The following table holds effective electron mass, minimum direct gap and formation energy of 11 crystals of space group Cc, as computed with r2SCAN in the unnamed code.

| crystal | electron mass (mₑ) | minimum direct gap (eV) | formation energy (eV/atom) |
|---|---|---|---|
| MgAg2SnTe3S | 0.12 | 0.4 | −0.443 |
| AgHgAsTe3 | 0.35 | 1.1 | −0.082 |
| Sb2TeSeS | 0.36 | 1.3 | −0.180 |
| Ge3Sn3N8 | 0.19 | 1.6 | 0.048 |
| AgHgAsO3 | 2.43 | 1.9 | −0.689 |
| Ga2TeSeS | 0.41 | 2.4 | −0.668 |
| TiGeN2O | 2.15 | 3.1 | −1.316 |
| Ca2MgSe3 | 0.29 | 3.6 | −1.817 |
| ZrSiN2O | 2.29 | 3.8 | −1.992 |
| Ca2MgS3 | 0.35 | 4.1 | −1.977 |
| HfSiN2O | 0.53 | 4.2 | −2.024 |

The formation energy and the minimum direct gap tend to move in opposite directions: a higher formation energy usually comes with a smaller minimum direct gap. Not every pair follows the pattern. For Ge3Sn3N8 and MgAg2SnTe3S, the formation energies are 0.048 eV/atom and −0.443 eV/atom, so Ge3Sn3N8 has the higher formation energy, yet the minimum direct gaps are 1.6 eV and 0.4 eV, and the minimum direct gap of Ge3Sn3N8 is the larger one. Ge3Sn3N8 has the highest formation energy in the table, at 0.048 eV/atom, and HfSiN2O the lowest, at −2.024 eV/atom.